Each row of the table is one of 7 crystals that contain silver. The columns hold Drude plasma energy, basal-plane product of resistivity and mean free path and density, and these were computed in VASP with PBE.

| crystal | Drude plasma energy (eV) | basal-plane product of resistivity and mean free path (×10⁻¹⁶ Ω m²) | density (g/cm³) |
|---|---|---|---|
| AgIr (P4/nmm) | 4.8 | 10.290 | 15.5 |
| Ta2Ag (CdI2 type) | 6.0 | 16.083 | 14.2 |
| AlNiAgPt (P4mm) | 5.2 | 10.861 | 11.2 |
| CuAgSnBi (P3m1) | 6.6 | 10.309 | 9.0 |
| AlAg (R-3m) | 7.4 | 10.187 | 6.6 |
| Li2MgAg3 (P-3m1) | 7.3 | 9.757 | 5.9 |
| LiAg (I4_1/amd) | 6.7 | 12.420 | 5.8 |

On the whole, a higher density goes with a lower Drude plasma energy in this table. A few crystals may not follow this. Not every pair fits. Compare AlAg (density 6.6 g/cm³, Drude plasma energy 7.4 eV) with LiAg (density 5.8 g/cm³, Drude plasma energy 6.7 eV). The density is higher for AlAg, and yet the Drude plasma energy is higher. For the density, the two ends of the range are AgIr and LiAg. AgIr sits at the top with 15.5 g/cm³, and LiAg sits at the bottom with 5.8 g/cm³.